Calculated values of minimum direct gap and lattice parameter c are given below for 12 crystals of space group R3 that contain oxygen. All were obtained with LDA in CP2K.

| crystal | minimum direct gap (eV) | c (Å) |
|---|---|---|
| Al3GaO6 | 5.0 | 12.998 |
| Mg5ZnO6 | 2.7 | 15.238 |
| AlBi3O6 | 2.3 | 14.507 |
| Ti2ZnCdO6 | 3.2 | 14.088 |
| YGa2InO6 | 2.7 | 13.874 |
| Sc2GaInO6 | 3.3 | 14.017 |
| CdCo2SnO6 | 0.7 | 13.812 |
| Sc2AlGaO6 | 4.9 | 13.331 |
| ZrMn2SnO6 | 1.2 | 14.108 |
| Ti2CdSnO6 | 1.8 | 15.341 |
| Sc3GaO6 | 4.4 | 13.826 |
| LaYScAlO6 | 4.4 | 13.423 |

Of the crystals listed, Ti2CdSnO6 has the largest lattice parameter c, at 15.341 Å, and Al3GaO6 the smallest, at 12.998 Å. The minimum direct gap and the lattice parameter c tend to move in opposite directions, a larger minimum direct gap usually being accompanied by a smaller lattice parameter c. An exception is seen for Mg5ZnO6 and CdCo2SnO6: Mg5ZnO6 has the larger minimum direct gap of the two (2.7 eV against 0.7 eV), yet its lattice parameter c is larger (15.238 Å against 13.812 Å).